### The electronic permittivity and band gap of crystals that contain oxygen, calculated

Calculated values of electronic permittivity and band gap follow for 9 crystals that contain oxygen. Method: PBE. Program: VASP 6.6.1.

```
crystal           electronic relative permittivity  band gap (eV)
Ti3SiO8 (Immm)                               6.974            1.5
Li2NbBiO6 (R-3)                              6.966            1.3
NbAsO4 (Cmcm)                                6.657            1.4
KBiO2 (R-3m)                                 5.350            0.9
TaInO4 (Cmmm)                                5.011            2.4
Sr2MgMoO6 (I4/m)                             4.781            2.2
HfGeO4 (P-42_1m)                             4.731            2.3
Sr2SO (R-3m)                                 4.451            2.5
K2ZrAl2O6 (R-3m)                             3.233            2.8
```

A higher electronic permittivity tends to go with a smaller band gap, though not in every case. One exception: Ti3SiO8 has a higher electronic permittivity than KBiO2, 6.974 against 5.350, but a larger band gap, 1.5 eV against 0.9 eV. Band gaps calculated with PBE are usually smaller than measured ones.